### Calculated work function and density of states near the Fermi level of films that contain lanthanum

The table collects PBEsol results from CP2K 2026.2 for the work function and density of states near the Fermi level of 8 films that contain lanthanum. Before these calculations, the crystal structures are relaxed with r2SCAN.

| crystal | crystal structure | film | work function (eV) | DOS within 0.2 eV of the Fermi level (states/eV per atom) |
|---|---|---|---|---|
| LaInO(100) | P4/nmm | 10.1 Å | 2.3 | 0.25 |
| La2Sb(100) | I4/mmm | 4.6 Å | 2.7 | 1.70 |
| La2InNi2(100) | P4/mbm | 11.3 Å | 2.7 | 0.79 |
| LaScGe(100) | I4/mmm | 4.3 Å | 2.7 | 1.18 |
| LaMg2Zn2(100) | I4/mmm | 4.3 Å | 3.4 | 0.99 |
| La5As4P(010) | Immm | 9.1 Å | 3.6 | 0.06 |
| LaPd2Ge2(100) | I4/mmm | 6.5 Å | 3.8 | 0.86 |
| LaRhGe3(100) | I4mm | 8.8 Å | 4.1 | 0.50 |

LaRhGe3(100) has the largest work function in the table (4.1 eV), and LaInO(100) has the smallest work function (2.3 eV). The work function and the density of states near the Fermi level show no clear relation in this table. For the 3 crystals that contain germanium, we find a mean work function of 3.5 eV. The remaining crystals average 2.9 eV.